Calculations with PBEsol+D3 in GPAW supply the mean nearest-neighbour distance, effective electron mass and effective hole mass of 10 crystals that contain zinc, which the following table sets side by side. Unlike the other columns, the mean atomic mass needs no calculation beyond the formula itself.

```
crystal,mean nearest-neighbour distance (Å),electron mass (mₑ),hole mass (mₑ),mean atomic mass (u)
CsZnCl3 (cubic perovskite),2.6739,0.213,1.2,61
ZnGeN2 (R-3m),2.0673,0.414,0.6,42
ZnAl2S4 (spinel),2.3227,0.405,0.6,35
ZnS (wurtzite),2.2978,0.178,0.4,49
Mg3ZnSe4 (P-43m),2.4781,0.167,0.4,57
ZnS (P6_3mc),2.2992,0.175,0.4,49
CdZnS2 (P3m1),2.3510,0.149,0.4,60
ZnCdSe2 (P3m1),2.4661,0.077,0.2,84
ZnCdTe2 (P3m1),2.6496,0.083,0.2,108
ZnBeSi2As4 (I-42m),2.2742,0.157,0.2,54
```

No crystal here has a mean nearest-neighbour distance above that of CsZnCl3, 2.6739 Å, and none falls below that of ZnGeN2, 2.0673 Å. Where the mean atomic mass is higher, the mean nearest-neighbour distance tends to be larger too. Compare ZnBeSi2As4 with ZnAl2S4. The mean atomic mass is higher for ZnBeSi2As4, 54 u against 35 u, and still the mean nearest-neighbour distance of ZnBeSi2As4 is smaller: 2.2742 Å against 2.3227 Å.